**Calculated mean nearest-neighbour distance, Debye temperature, bulk modulus and Poisson's ratio of crystals of space group Cmmm that contain oxygen**

For 10 crystals of space group Cmmm that contain oxygen, the table reports the mean nearest-neighbour distance, Debye temperature, bulk modulus and Poisson's ratio as calculated with CHGNet 0.3.0 in the chgnet package.

| crystal | mean nearest-neighbour distance (Å) | elastic Debye temperature (K) | bulk modulus (GPa) | Poisson's ratio |
|---|---|---|---|---|
| HfTi2TaO8 | 2.01 | 444 | 180 | 0.34 |
| TaSbO4 | 2.05 | 342 | 160 | 0.37 |
| TaW2O8 | 1.97 | 497 | 237 | 0.32 |
| HfSnO4 | 2.09 | 427 | 172 | 0.32 |
| MoTe2O9 | 1.93 | 548 | 116 | 0.23 |
| NbGaSe2O2 | 2.24 | 271 | 83 | 0.36 |
| Re2MoO9 | 1.90 | 502 | 142 | 0.27 |
| VCoO4 | 1.89 | 392 | 63 | 0.29 |
| TaRuO4 | 2.02 | 320 | 185 | 0.40 |
| NbW2O8 | 1.97 | 531 | 241 | 0.32 |

In most pairs of crystals, the one with the larger mean nearest-neighbour distance also has the higher Poisson's ratio. One exception involves HfSnO4 and HfTi2TaO8. The mean nearest-neighbour distance of HfSnO4 (2.09 Å) exceeds that of HfTi2TaO8 (2.01 Å), while its Poisson's ratio (0.32) is lower than that of HfTi2TaO8 (0.34).

MoTe2O9 and VCoO4 also break the tendency. The mean nearest-neighbour distance of MoTe2O9 is larger (1.93 Å against 1.89 Å), but its Poisson's ratio is lower, at 0.23 against 0.29. NbGaSe2O2 shows the largest mean nearest-neighbour distance in the table, at 2.24 Å, while VCoO4 shows the smallest mean nearest-neighbour distance, at 1.89 Å.